# Density of states near the Fermi level and outward shift of the neighbours across point defects in crystals that contain germanium

Density of states near the Fermi level and outward shift of the neighbours, calculated with PBEsol in VASP 6.6.1, for 7 point defects in crystals that contain germanium. Values are below.

| crystal | crystal structure | defect | DOS within 0.4 eV of the Fermi level (states/eV per atom) | mean outward shift of neighbours (Å) |
|---|---|---|---|---|
| Si4GeC3 | Amm2 | Ge vacancy, cell of 31 atoms | 0.13 | -0.3 |
| Si3GeSnC3 | P3m1 | C vacancy (site 2 of 3), cell of 31 atoms | 0.17 | -0.3 |
| Si2Ge5Sn | P3m1 | Sn vacancy, cell of 31 atoms | 0.24 | -0.6 |
| PdPt3Si3Ge | Pm | Ge vacancy, cell of 31 atoms | 0.25 | 0.0 |
| W2MoSi5Ge | I4mm | Si vacancy (site 2 of 5), cell of 35 atoms | 0.28 | 0.0 |
| Pt8Si3Ge | C2/m | Ge-on-Pt antisite (next to 2 Ge, 6 Pt and 2 Si), cell of 24 atoms | 0.36 | 0.0 |
| MoSiGe | I4mm | Ge vacancy, cell of 26 atoms | 0.39 | 0.0 |

Sorting by outward shift of the neighbours roughly sorts by density of states near the Fermi level too. A larger outward shift of the neighbours mostly goes with a higher density of states near the Fermi level. Compare the Ge vacancy in Si4GeC3 and the Sn vacancy in Si2Ge5Sn. The Ge vacancy in Si4GeC3 has the larger outward shift of the neighbours, -0.3 Å against -0.6 Å. But its density of states near the Fermi level is lower, 0.13 states/eV per atom against 0.24 states/eV per atom.